**Calculated longitudinal speed of sound, Poisson's ratio and transverse speed of sound of crystals of two elements**

Using VASP with GAM, the longitudinal speed of sound, Poisson's ratio and transverse speed of sound were calculated for 10 crystals of two elements, and the results are gathered in the table.

```
crystal          longitudinal speed of sound (km/s)  Poisson's ratio  transverse speed of sound (km/s)
CO2 (I-42d)                                   10.29            0.161                             6.538
CrIr (P4/mmm)                                  5.93            0.220                             3.553
ScP (rock salt)                                7.14            0.227                             4.243
GeO2 (I-42d)                                   4.10            0.229                             2.430
TiP (rock salt)                                7.24            0.251                             4.174
VIr (P4/mmm)                                   5.53            0.267                             3.119
Sc2Se3 (C2/m)                                  4.34            0.291                             2.357
GaP (rock salt)                                4.83            0.309                             2.541
SnO2 (I-42d)                                   2.78            0.310                             1.457
HfIr (P4/mmm)                                  4.10            0.331                             2.059
```

There is a general trend for the longitudinal speed of sound to be higher where the transverse speed of sound is higher. Not every crystal follows this pattern. Compare ScP and TiP, whose transverse speed of sound values are 4.243 km/s and 4.174 km/s, respectively. Although the transverse speed of sound of ScP is higher, its longitudinal speed of sound (7.14 km/s) is lower than that of TiP (7.24 km/s). The longitudinal speed of sound spans from 2.78 km/s for SnO2 up to 10.29 km/s for CO2.